## Calculated band gap and mean nearest-neighbour distance for crystals that contain lithium

For this table I ran VASP with PBEsol on 6 crystals that contain lithium and took their band gap and mean nearest-neighbour distance from the output.

```
crystal    structure  band gap (eV)  mean nearest-neighbour distance (Å)
KLi3F4         Pm-3m            5.8                                2.307
Li2BrCl         R-3m            5.0                                2.598
LiCd5O3F5        R3m            0.8                                2.148
LiAlS2          Pmmm            0.5                                2.367
LiLaGeP2        Pmmm            0.0                                2.600
Li3NbV3O8       C2/m            0.0                                2.036
```

I can't find any clear relation between band gap and mean nearest-neighbour distance in this table. As usual for PBEsol, the calculated band gaps are likely smaller than the measured ones. One caveat: calculations of this sort cannot confirm that every crystal here can be made, and some are only known on paper.